# Formation energy and density of crystals that contain lead

For 11 crystals that contain lead the table gives formation energy and density. The numbers were calculated with PET-OMat-S, run in UPET.

| crystal | formation energy (eV/atom) | density (g/cm³) |
|---|---|---|
| Pb2TeSe (Pmmm) | −0.48 | 7.88 |
| Cu2PbAsP (P4mm) | 0.08 | 6.89 |
| Si2Ge3Pb2C (Fmm2) | 0.41 | 6.18 |
| Pb5SeS4 (C2/m) | −0.55 | 7.47 |
| ZnCu2PbS4 (I-4) | −0.38 | 5.18 |
| La2CdPb (Amm2) | −0.46 | 7.44 |
| GeSnPb (Imm2) | 0.17 | 6.40 |
| Ag2SnPbS4 (C2/m) | −0.25 | 6.46 |
| TiSnPb3C3 (P3m1) | 1.10 | 8.40 |
| Ca3LaPb8 (P-4m2) | −0.22 | 7.65 |
| ZnPb3Se3S (R3m) | −0.46 | 6.05 |

Sorting by formation energy does not put the density in any recognisable order. The density spans from ZnCu2PbS4, at 5.18 g/cm³, to TiSnPb3C3, at 8.40 g/cm³. For the 4 crystals that contain sulfur, the mean density comes to 6.29 g/cm³. The others average 7.26 g/cm³.